Volume per atom and density of elemental crystals

Calculations with PBEsol in the unnamed code gave the volume per atom and density of 12 elemental crystals, which are collected in the table.

| crystal | structure | volume per atom (Å³) | density (g/cm³) |
|---|---|---|---|
| Hf | I4_1/amd | 22.19 | 13.4 |
| Se | I4_1/amd | 21.54 | 6.1 |
| Cd | P6_3/mmc | 20.87 | 8.9 |
| Ni | Pm-3n | 10.58 | 9.2 |
| Cd | P6/mmm | 21.59 | 8.6 |
| Cs | Pm-3m | 119.28 | 1.9 |
| Ti | Pm-3n | 16.67 | 4.8 |
| C | I4_1/amd | 5.61 | 3.6 |
| Cd | Cmce | 22.46 | 8.3 |
| Yb | P6_3/mmc | 32.53 | 8.8 |
| P | diamond | 19.55 | 2.6 |
| Li | P6_3/mmc | 20.20 | 0.6 |

In this table the volume per atom and the density show no clear relation. Density depends on two quantities only, the mean atomic mass and the volume per atom. Their ratio, in u/Å³, times 1.6605 gives g/cm³. The largest volume per atom in the table is that of Cs, at 119.28 Å³, and the smallest is that of C, at 5.61 Å³.